### Overview of c-axis products of resistivity and mean free path in crystals that contain titanium

The following 10 crystals that contain titanium were calculated with PBEsol in the unnamed code. The table gives their c-axis products of resistivity and mean free path. No calculation is needed for the mean atomic mass, which is fixed by the formula.

| crystal | c-axis product of resistivity and mean free path (×10⁻¹⁶ Ω m²) | mean atomic mass (u) |
|---|---|---|
| TiN (R3m) | 52.26 | 31 |
| Ti3Al2Mo (P-3m1) | 44.09 | 49 |
| Sc2TiN3 (P-3m1) | 28.32 | 30 |
| TiVAs (P4/nmm) | 21.98 | 58 |
| TiVC (P4/nmm) | 10.87 | 37 |
| Ti3MoGe2 (P-3m1) | 10.37 | 64 |
| Ti2Mo (I4/mmm) | 9.86 | 64 |
| Ti3CN2 (P-3m1) | 7.50 | 31 |
| Ti2N (rutile) | 7.42 | 37 |
| TiN (NiAs type) | 6.38 | 31 |

At 52.26 ×10⁻¹⁶ Ω m², the c-axis product of resistivity and mean free path of TiN (R3m) is the largest in the set. The c-axis product of resistivity and mean free path of TiN (NiAs type), 6.38 ×10⁻¹⁶ Ω m², is the smallest. In this set, the mean atomic mass does not follow the c-axis product of resistivity and mean free path in any clear way.